Table: electron affinity and band gap of films that contain selenium

Below are 9 films that contain selenium. Their electron affinity and band gap come from calculations with WC, run in GPAW. Before these calculations, each structure had been relaxed with r2SCAN.

```
crystal           crystal structure    film  electron affinity (eV)  band gap (eV)
Cd3TeSeS(100)                  Imm2   8.7 Å                   4.302           1.14
ZnCdSe2(11-20)                  R3m   6.2 Å                   4.003           1.69
Zn4TeSe2S(100)                I-42m   8.5 Å                   3.961           0.60
MgZnSeS(11-20)                 P3m1  10.0 Å                   3.616           2.42
GaTlSe2(100)                 I4/mcm   4.0 Å                   4.572           0.84
Zn2BeSeS2(11-20)               P3m1   3.7 Å                   2.781           3.48
Ca2TeSe(11-20)                  R3m   4.7 Å                   2.706           2.62
Tl3AsSe2S(010)                   Cm  14.4 Å                   3.477           1.01
CdSe(10-10)                wurtzite  14.9 Å                   4.732           0.96
```

Of all the crystals here, Zn2BeSeS2(11-20) has the largest band gap, with 3.48 eV. The smallest band gap is found for Zn4TeSe2S(100), with 0.60 eV. For most crystals here, the band gap and the electron affinity change in opposite directions. A larger band gap usually comes with a smaller electron affinity. The tendency does not hold everywhere. Take Cd3TeSeS(100) and Zn4TeSe2S(100). The band gap of Cd3TeSeS(100) is 1.14 eV and that of Zn4TeSe2S(100) is 0.60 eV, so Cd3TeSeS(100) has the larger band gap. Even so, the electron affinity of Cd3TeSeS(100) is larger than that of Zn4TeSe2S(100), 4.302 eV compared with 3.961 eV. A further exception comes from ZnCdSe2(11-20) and Tl3AsSe2S(010). Here ZnCdSe2(11-20) has a larger band gap of 1.69 eV, while Tl3AsSe2S(010) has 1.01 eV. Even so, the electron affinity of ZnCdSe2(11-20) is larger: 4.003 eV against 3.477 eV.